## Crystals of space group P4/mmm that contain platinum compared by elastic constant C11, formation energy and elastic constant C44

Below are elastic constant C11, formation energy and elastic constant C44 for 11 crystals of space group P4/mmm that contain platinum. All values come from MACE-MPA-0 calculations run in MACE 0.3.16.

| crystal | C11 (GPa) | formation energy (eV/atom) | C44 (GPa) |
|---|---|---|---|
| Fe2PtRu | 165.69 | 0.0599 | 113.31 |
| Fe9Ni2Pt | 307.63 | −0.0059 | 120.17 |
| Fe2Ni3Pt | 323.93 | −0.0558 | 110.20 |
| Co2NiPt | 326.29 | −0.0563 | 139.53 |
| Fe4Co3Pt | 273.87 | −0.0631 | 123.87 |
| FePt | 391.42 | −0.2347 | 103.61 |
| InCuPt2 | 231.37 | −0.3709 | 68.84 |
| ZnAlPt6 | 331.50 | −0.5151 | 102.46 |
| ScPtSn2 | 101.09 | −0.5684 | 27.75 |
| LiInPt2 | 186.16 | −0.6054 | 60.59 |
| Al2PtRh | 170.00 | −1.0051 | 82.66 |

A higher formation energy tends to come with a higher elastic constant C44. Fe2PtRu and Co2NiPt go against this. Fe2PtRu has the higher formation energy (0.0599 eV/atom against −0.0563 eV/atom), yet its elastic constant C44, 113.31 GPa, is lower than that of Co2NiPt, 139.53 GPa. A further case is Fe2Ni3Pt against Fe4Co3Pt. Although Fe2Ni3Pt has the higher formation energy (−0.0558 eV/atom versus −0.0631 eV/atom), its elastic constant C44 is lower, at 110.20 GPa compared with 123.87 GPa for Fe4Co3Pt. The highest elastic constant C44 belongs to Co2NiPt with 139.53 GPa, the lowest elastic constant C44 to ScPtSn2 with 27.75 GPa. A mean elastic constant C44 of 123.30 GPa holds for the 3 crystals that contain nickel. The rest average 85.39 GPa.